## Band gaps for crystals of space group Cm that contain arsenic

We calculated band gaps for 9 crystals of space group Cm that contain arsenic. The method was LDA. The program was GPAW 26.7.0. The results are listed below. Geometries were taken from a PBEsol relaxation done beforehand. The column of mean atomic mass comes from the chemical formula alone.

```json
[
  {"crystal": "MgVAsO6", "band gap (eV)": 2.14, "mean atomic mass (u)": 27.4},
  {"crystal": "Al3Ga2InAs6", "band gap (eV)": 0.69, "mean atomic mass (u)": 65.4},
  {"crystal": "Al4BSb3As2", "band gap (eV)": 0.61, "mean atomic mass (u)": 63.4},
  {"crystal": "Al3In3As5P", "band gap (eV)": 0.59, "mean atomic mass (u)": 69.2},
  {"crystal": "AlGa2As3", "band gap (eV)": 0.56, "mean atomic mass (u)": 65.2},
  {"crystal": "In6Sb5As", "band gap (eV)": 0.00, "mean atomic mass (u)": 114.4},
  {"crystal": "AuHgPbAs2", "band gap (eV)": 0.00, "mean atomic mass (u)": 150.9},
  {"crystal": "Nb3AsP2", "band gap (eV)": 0.00, "mean atomic mass (u)": 69.3},
  {"crystal": "Ta3Nb3As2P4", "band gap (eV)": 0.00, "mean atomic mass (u)": 91.3}
]
```

A larger band gap tends to go with a lower mean atomic mass. Al3Ga2InAs6 and Al4BSb3As2 are one exception to this. The band gap of Al3Ga2InAs6 is larger (0.69 eV against 0.61 eV). Its mean atomic mass is higher (65.4 u against 63.4 u).